For 9 crystals that contain yttrium, I calculated the Poisson's ratio, elastic constant C13 and shear modulus with SevenNet-0 as implemented in SevenNet 0.13.0. The results are collected in the following table.

| crystal | structure | Poisson's ratio | C13 (GPa) | shear modulus (GPa) |
|---|---|---|---|---|
| YInCd2O5 | P6_3/mmc | 0.37 | 85.6 | 32.38 |
| YbYAl2O6 | P-3m1 | 0.34 | 122.5 | 51.44 |
| YPt6B2 | P6/mmm | 0.43 | 124.8 | 24.82 |
| YScN2 | P4/nmm | 0.26 | 108.9 | 100.90 |
| YFePt4 | P-6m2 | 0.37 | 119.9 | 45.12 |
| YPtBi | P4_2/mmc | 0.39 | 75.1 | 21.37 |
| YAl4N5 | R-3m | 0.34 | 110.6 | 80.83 |
| Y3GaN4 | R-3m | 0.37 | 102.4 | 43.99 |
| YScGa2O6 | P-3m1 | 0.32 | 133.0 | 70.34 |

I obtain the highest Poisson's ratio for YPt6B2, with 0.43, and the lowest for YScN2, with 0.26. As a rule, though with some exceptions, I find a lower Poisson's ratio for crystals whose shear modulus is higher. The tendency does not hold for YPt6B2 and YPtBi. The shear modulus of YPt6B2 is higher (24.82 GPa, against 21.37 GPa for YPtBi). Its Poisson's ratio is higher (0.43, against 0.39).